For 11 crystals of space group Fm-3m, the Debye temperature and volume per atom were calculated with PBEsol, using VASP, and are collected in the table below.

```
crystal    elastic Debye temperature (K)  volume per atom (Å³)
Co7Pt                             468.28                 11.09
Ba2MgSO6                          519.25                 11.73
KLiTa2O6                          602.73                 12.44
Sr2TiSnO6                         590.55                 12.61
TiSnPb2O6                         337.14                 12.78
Ba2TaBiO6                         361.51                 15.84
Tl2SnF6                           120.86                 17.86
Y6GaInC2                          407.40                 22.62
Rb2WCl6                           155.71                 26.49
Ca6Sb2AsN                         336.41                 26.52
SrYPb6                            141.26                 28.83
```

- The largest volume per atom belongs to SrYPb6, at 28.83 Å³. The smallest volume per atom belongs to Co7Pt, at 11.09 Å³.
- On the whole, the Debye temperature and the volume per atom move in opposite directions: where the Debye temperature is higher, the volume per atom is mostly smaller.
- Not every pair follows the tendency. Ca6Sb2AsN has the higher Debye temperature (336.41 K, compared with 120.86 K for Tl2SnF6), yet its volume per atom is larger (26.52 Å³, compared with 17.86 Å³).